For 9 crystals of space group F-43m that contain rhenium, the table gives the elastic constant C11, volume per atom and formation energy as MACE-MPA-0 calculations in MACE 0.3.16 yield them.

```
crystal	C11 (GPa)	volume per atom (Å³)	formation energy (eV/atom)
ScTaZnRe	233.6	16.4	-0.17
HfTaZnRe	195.2	16.7	-0.17
Be4GaRe	326.1	9.7	-0.07
YTaZnRe	192.0	17.8	0.03
MgTaZnRe	189.2	15.8	0.08
GaNiPtRe	175.2	14.3	0.13
Zn4GaRe	198.4	13.9	0.29
Mg4GaRe	90.3	18.3	0.57
CoCuRePb	164.2	15.1	0.78
```

As a rule, the crystals with the higher formation energy show the lower elastic constant C11. Compare Zn4GaRe with YTaZnRe: the formation energy of Zn4GaRe, 0.29 eV/atom, exceeds that of YTaZnRe, 0.03 eV/atom, yet the elastic constant C11 of Zn4GaRe, 198.4 GPa, is higher than the 192.0 GPa of YTaZnRe. The elastic constant C11 ranges from 90.3 GPa for Mg4GaRe to 326.1 GPa for Be4GaRe.